# Point defects in crystals that contain magnesium compared by defect formation energy, maximum shift of a host atom and gap between filled and empty levels

SIESTA 5.4.2 calculations with PW91 give the defect formation energy, maximum shift of a host atom and gap between filled and empty levels of the 6 point defects in crystals that contain magnesium listed here.

| crystal | crystal structure | defect | defect formation energy (eV) | max. shift of a host atom (Å) | gap between filled and empty levels (eV) |
|---|---|---|---|---|---|
| Mg2ZnCdO4 | P3m1 | Cd vacancy, cell of 31 atoms | 5.0 | 0.486 | 0.042 |
| MgZn5O6 | P3m1 | O vacancy (site 1 of 6), cell of 35 atoms | 4.1 | 0.294 | 1.347 |
| CaMgZnO3 | P3m1 | O vacancy (next to 3 Mg and 1 Zn), cell of 23 atoms | 5.4 | 0.289 | 1.289 |
| Li6MgCl8 | Fm-3m | Cl vacancy (5-fold site), cell of 29 atoms | 4.9 | 0.222 | 0.583 |
| MgZnO2 | R-3m | H interstitial, cell of 29 atoms | 2.7 | 0.218 | 0.000 |
| MgCO3 | R-3c | Mg vacancy, cell of 39 atoms | 9.2 | 0.134 | 0.000 |

Maximum shift of a host atom and defect formation energy show no clear relation in this table. The Mg vacancy in MgCO3 has the highest defect formation energy (9.2 eV), the H interstitial in MgZnO2 the lowest (2.7 eV). All defects are neutral. Their energies are for atom exchange with the pure elements.